### Effective hole masses of crystals that contain zinc: calculated values

Calculations with GLLB-SC in GPAW provided the effective hole masses of the 13 crystals that contain zinc collected in the following table. The crystal structures used in these calculations had previously been relaxed with PBE. The mean atomic mass given in the table is not a result of the calculations. It follows directly from the chemical formula.

```json
[
  {"crystal": "ZnTe", "structure": "zinc blende", "mean atomic mass (u)": 96.5, "hole mass (mₑ)": 0.201},
  {"crystal": "ZnCd2TeSe2", "structure": "P3m1", "mean atomic mass (u)": 96.0, "hole mass (mₑ)": 0.218},
  {"crystal": "Zn2TeSe", "structure": "P3m1", "mean atomic mass (u)": 84.3, "hole mass (mₑ)": 0.242},
  {"crystal": "Zn3Te2Se", "structure": "Cmc2_1", "mean atomic mass (u)": 88.4, "hole mass (mₑ)": 0.256},
  {"crystal": "Zn4TeSe2S", "structure": "Ama2", "mean atomic mass (u)": 72.4, "hole mass (mₑ)": 0.277},
  {"crystal": "MgZnCd2Te4", "structure": "I-4", "mean atomic mass (u)": 103.1, "hole mass (mₑ)": 0.278},
  {"crystal": "ZnSe", "structure": "wurtzite", "mean atomic mass (u)": 72.2, "hole mass (mₑ)": 0.288},
  {"crystal": "Zn8Te3Se3S2", "structure": "Pm", "mean atomic mass (u)": 75.4, "hole mass (mₑ)": 0.298},
  {"crystal": "MgZn3Se4", "structure": "P3m1", "mean atomic mass (u)": 67.0, "hole mass (mₑ)": 0.361},
  {"crystal": "MgZnCd2S4", "structure": "I-4", "mean atomic mass (u)": 55.3, "hole mass (mₑ)": 0.509},
  {"crystal": "Zn3CdO4", "structure": "Cm", "mean atomic mass (u)": 46.6, "hole mass (mₑ)": 0.617},
  {"crystal": "ZnO", "structure": "wurtzite", "mean atomic mass (u)": 40.7, "hole mass (mₑ)": 0.725},
  {"crystal": "MgZnO2", "structure": "R-3m", "mean atomic mass (u)": 30.4, "hole mass (mₑ)": 1.403}
]
```

In general, the mean atomic mass tends to be lower where the effective hole mass is larger. A counterexample is provided by MgZnCd2Te4 and Zn2TeSe. With an effective hole mass of 0.278 mₑ, MgZnCd2Te4 exceeds the 0.242 mₑ of Zn2TeSe in this respect, yet its mean atomic mass is higher: 103.1 u, as opposed to 84.3 u for Zn2TeSe. Of all the entries, MgZnO2 shows the largest effective hole mass (1.403 mₑ), while ZnTe shows the smallest effective hole mass (0.201 mₑ). A comparison of averages gives a mean effective hole mass of 0.915 mₑ for the 3 crystals that contain oxygen, against 0.293 mₑ for all other entries.